## Density and volume per atom of crystals with the rock-salt structure

For 8 crystals with the rock-salt structure, the density and volume per atom were calculated with r2SCAN+D3(BJ) using the unnamed code, and the results are given below. The column of mean atomic mass is derived from the formula alone and involves no calculation.

```
crystal,density (g/cm³),mean atomic mass (u),volume per atom (Å³)
CdO,8.281,64.2,12.87
SrTe,4.833,107.6,36.97
ScN,4.354,29.5,11.24
InS,5.536,73.4,22.03
BiI,7.518,167.9,37.09
LaSe,6.455,108.9,28.03
ScC,3.739,28.5,12.65
BaTe,5.084,132.5,43.26
```

A higher mean atomic mass is, as a rule, accompanied by a larger volume per atom. ScN and ScC go against this tendency. The mean atomic mass of ScN is higher (29.5 u against 28.5 u), yet its volume per atom is smaller: 11.24 Å³ against 12.65 Å³. BaTe has the largest volume per atom, 43.26 Å³, while ScN has the smallest, 11.24 Å³.